Using r2SCAN+D3(BJ) in GPAW, the densities of states near the Fermi level were calculated for 8 crystals that contain arsenic, and the results are tabulated below. The geometries used were relaxed with r2SCAN in advance. Mean atomic masses are given for reference and follow from the formulae.

```
crystal     structure  mean atomic mass (u)  DOS within 0.2 eV of the Fermi level (states/eV per atom)
Ba2CuAuAs2      P-6m2                   114                                                      0.082
GaInSbAs         P4mm                    95                                                      0.336
Ga3Sb2As         P3m1                    88                                                      0.020
In2AsP         P4/mmm                    84                                                      0.554
In3AsP2         P-3m1                    80                                                      0.449
AlInAs2         P-3m1                    73                                                      0.323
Ga3AsP2         P-3m1                    58                                                      0.413
Ga3AsN2          P3m1                    52                                                      0.081
```

- Values of density of states near the Fermi level range from 0.020 states/eV per atom for Ga3Sb2As to 0.554 states/eV per atom for In2AsP.
- The mean atomic mass does not follow the density of states near the Fermi level in any clear way here.
- Crystals that contain phosphorus (3 in the table) average 0.472 states/eV per atom in density of states near the Fermi level, and the rest 0.168 states/eV per atom.
- With density of states near the Fermi level values of 0.082 states/eV per atom and 0.081 states/eV per atom, Ba2CuAuAs2 and Ga3AsN2 are nearly matched, while their mean atomic mass values of 114 u and 52 u are not.